# The mean nearest-neighbour distance, band gap and effective hole mass of crystals that contain selenium

The following table summarises calculated mean nearest-neighbour distance, band gap and effective hole mass for 12 crystals that contain selenium, obtained with TPSS in VASP.

| crystal | mean nearest-neighbour distance (Å) | band gap (eV) | hole mass (mₑ) |
|---|---|---|---|
| CdPbSe2 (R-3m) | 2.9278 | 0.6 | 0.46 |
| MgZnCd8Se10 (Pm) | 2.6279 | 0.9 | 0.24 |
| Cd3Te2Se (Imm2) | 2.7466 | 0.7 | 0.17 |
| HfSe2 (Pca2_1) | 2.6418 | 0.9 | 0.27 |
| Mg2AlAgSe4 (I-42m) | 2.4872 | 1.9 | 1.60 |
| Zn3Te2Se (Imm2) | 2.5290 | 1.2 | 0.22 |
| MgPb2Se2S (P3m1) | 2.8923 | 0.4 | 0.23 |
| ZnSe (zinc blende) | 2.4615 | 1.5 | 0.25 |
| Bi2Sb2Te5Se (Pm) | 3.0164 | 0.5 | 0.26 |
| MgHgTeSe (R3m) | 2.7159 | 0.4 | 0.12 |
| Mg3CdSe2S2 (Cm) | 2.5057 | 2.4 | 0.60 |
| Pb2SeS (P3m1) | 2.9532 | 1.3 | 0.29 |

The band gap and the mean nearest-neighbour distance broadly move in opposite directions. Where the band gap is larger, the mean nearest-neighbour distance is usually smaller. Comparing Pb2SeS with MgHgTeSe shows a departure from the tendency: Pb2SeS has the larger band gap (1.3 eV versus 0.4 eV) but the larger mean nearest-neighbour distance (2.9532 Å versus 2.7159 Å). A further exception is found in Mg3CdSe2S2 and ZnSe. With 2.4 eV, Mg3CdSe2S2 has a larger band gap than ZnSe, which has 1.5 eV, but the mean nearest-neighbour distance of Mg3CdSe2S2, 2.5057 Å, is larger than the 2.4615 Å of ZnSe. The two ends of the range in mean nearest-neighbour distance are marked by Bi2Sb2Te5Se, with 3.0164 Å, and by ZnSe, with 2.4615 Å.